Computed effective electron mass, band gap, effective hole mass and volume per atom for crystals of space group C222 that contain selenium

Below are 8 crystals of space group C222 that contain selenium. For each one the table gives the effective electron mass, band gap, effective hole mass and volume per atom, as calculated with r2SCAN in VASP 6.6.1.

| crystal | electron mass (mₑ) | band gap (eV) | hole mass (mₑ) | volume per atom (Å³) |
|---|---|---|---|---|
| ZnCd3HgTe4Se | 0.07 | 0.7 | 0.2 | 32.6 |
| Ga4Cu2AsPSe4 | 0.07 | 0.4 | 0.2 | 21.7 |
| Cd6Te4SeS | 0.09 | 1.0 | 0.2 | 32.4 |
| MgZnCd3Te4Se | 0.13 | 1.4 | 0.3 | 32.2 |
| Zn6Te4SeS | 0.13 | 1.6 | 0.3 | 25.9 |
| ZnBeCd3Te4Se | 0.13 | 1.4 | 0.3 | 29.9 |
| Mg3Te2Se | 0.19 | 1.8 | 0.5 | 27.6 |
| Al4Cu2AsPSe4 | 0.27 | 1.2 | 0.5 | 21.6 |

In most cases, the crystals with a larger effective hole mass also show a larger band gap. Exceptions exist. Take Al4Cu2AsPSe4: its effective hole mass, 0.5 mₑ, is larger than that of Zn6Te4SeS, 0.3 mₑ. Yet its band gap, 1.2 eV, is smaller than that of Zn6Te4SeS, 1.6 eV.